Effective electron mass and minimum direct gap of crystals of four elements

Using FLEUR MaX-R8.1 with LDA, effective electron mass and minimum direct gap were calculated for 9 crystals of four elements. The table gives the results. Relaxation of the structures was done separately, with PBE, before the runs listed here. No calculation lies behind the mean atomic mass. It is fixed by the composition in the formula.

| crystal | electron mass (mₑ) | minimum direct gap (eV) | mean atomic mass (u) |
|---|---|---|---|
| MgCd2Se2S (Imm2) | 0.1 | 0.9 | 73.2 |
| Al4SbAsP2 (Pmm2) | 0.3 | 0.7 | 45.8 |
| TiSnPb2O6 (Fm-3m) | 0.3 | 2.5 | 67.7 |
| LaAl2BiO6 (Imm2) | 0.4 | 3.1 | 49.8 |
| LiTa2AgO6 (Cmmm) | 0.4 | 1.6 | 57.3 |
| BaCaHf2O6 (Fm-3m) | 0.5 | 3.5 | 63.0 |
| LaYMgO4 (I4mm) | 0.5 | 2.8 | 45.2 |
| CaTi2SnO6 (P4/mmm) | 0.6 | 1.7 | 35.1 |
| La2AlGaO6 (R-3) | 1.9 | 4.3 | 47.1 |

At 4.3 eV, the minimum direct gap of La2AlGaO6 is the largest in the set, while Al4SbAsP2 sits at the bottom with 0.7 eV. Broadly, where the effective electron mass is larger, the minimum direct gap is larger too. Not every pair fits. CaTi2SnO6 has 0.6 mₑ for the effective electron mass and LaAl2BiO6 has 0.4 mₑ, but the minimum direct gap of CaTi2SnO6 (1.7 eV) is smaller than that of LaAl2BiO6 (3.1 eV). Splitting the table, the 3 crystals that contain lanthanum give a mean minimum direct gap of 3.4 eV, and the remaining ones 1.8 eV.